### A table of maximum atomic spin moment and gap between filled and empty levels for nitrogen-doped crystals that contain oxygen

We calculated the maximum atomic spin moment and gap between filled and empty levels of 7 nitrogen-doped crystals that contain oxygen with WC, using SIESTA 5.4.2, and collect the results here. We took the structures as relaxed with PBE and did not relax them again.

```
crystal	crystal structure	defect	max. spin moment of an atom (μB)	gap between filled and empty levels (eV)
SiO2	P3_121	N-doped, cell of 27 atoms	0.82	0.74
YTaO4	P2/c	N-doped, cell of 24 atoms	0.52	0.71
Na2TaNbO6	R3	N-doped, cell of 30 atoms	0.60	0.00
Zn3Cd2O5	Cm	N-doped, cell of 30 atoms	0.60	0.04
MgZnO2	P3m1	N-doped, cell of 36 atoms	0.62	0.15
WMoO6	P4mm	N-doped, cell of 32 atoms	0.50	0.00
SiGeO4	C222_1	N-doped, cell of 24 atoms	0.75	0.94
```

Crystals with a larger maximum atomic spin moment mostly have a larger gap between filled and empty levels as well, though the trend is not strict. The trend does not hold for N-doped Na2TaNbO6 and N-doped YTaO4. With 0.60 μB against 0.52 μB, N-doped Na2TaNbO6 has the larger maximum atomic spin moment, and still its gap between filled and empty levels, at 0.00 eV, is smaller than that of N-doped YTaO4, at 0.71 eV.